Table of mean nearest-neighbour distance and formation energy for crystals that contain nickel

Calculations with PBEsol, carried out in SIESTA, gave the mean nearest-neighbour distance and formation energy of 9 crystals that contain nickel shown in the table.

```
crystal       structure  mean nearest-neighbour distance (Å)  formation energy (eV/atom)
La2CdNiO6           R-3                                 2.02                      -2.326
La2CdNiO6            R3                                 2.02                      -2.306
ZnNiS4           P2_1/c                                 2.19                      -0.536
Ni3Si        Cu3Au type                                 2.45                      -0.532
SrCaNi8Sn4         I422                                 2.58                      -0.323
NiRh2Te4             Cm                                 2.63                      -0.235
Al3Ni              R-3m                                 2.54                      -0.232
CoNiPt2Si2          R3m                                 2.31                      -0.179
NiCu4Au3Sn4        Amm2                                 2.60                      -0.058
```

When the crystals were compared pairwise, the one with the larger mean nearest-neighbour distance usually also had the higher formation energy. Compared with CoNiPt2Si2, SrCaNi8Sn4 had a larger mean nearest-neighbour distance (2.58 Å against 2.31 Å) but a lower formation energy (-0.323 eV/atom against -0.179 eV/atom), contrary to the trend.